## Computed elastic constant C11, elastic constant C13 and transverse speed of sound in a set of crystals of space group R3m

Calculations with PET-MAD-S 1.6 in UPET gave the elastic constant C11, elastic constant C13 and transverse speed of sound of 10 crystals of space group R3m, which are collected in the table.

```
crystal	C11 (GPa)	C13 (GPa)	transverse speed of sound (km/s)
NaYTeSe	75	18	2.21
Si2GeSn2	102	33	2.55
Ti4WC2N3	438	184	4.42
TiTa2NbN4	349	200	3.05
Si6Ge7Sn	135	38	3.18
In4B3P7	122	56	3.05
Al3B2Sb3As2	115	38	2.97
TiWCN	421	194	3.60
K4BeAsP	33	9	2.03
Cu2PBr	68	59	1.70
```

The data show that a higher transverse speed of sound is usually found alongside a higher elastic constant C11. Against the tendency, TiTa2NbN4 shows a higher elastic constant C11 than Si6Ge7Sn (349 GPa against 135 GPa) together with a lower transverse speed of sound (3.05 km/s against 3.18 km/s). The 3 crystals that contain nitrogen have a mean transverse speed of sound of 3.69 km/s. The others have a mean of 2.53 km/s.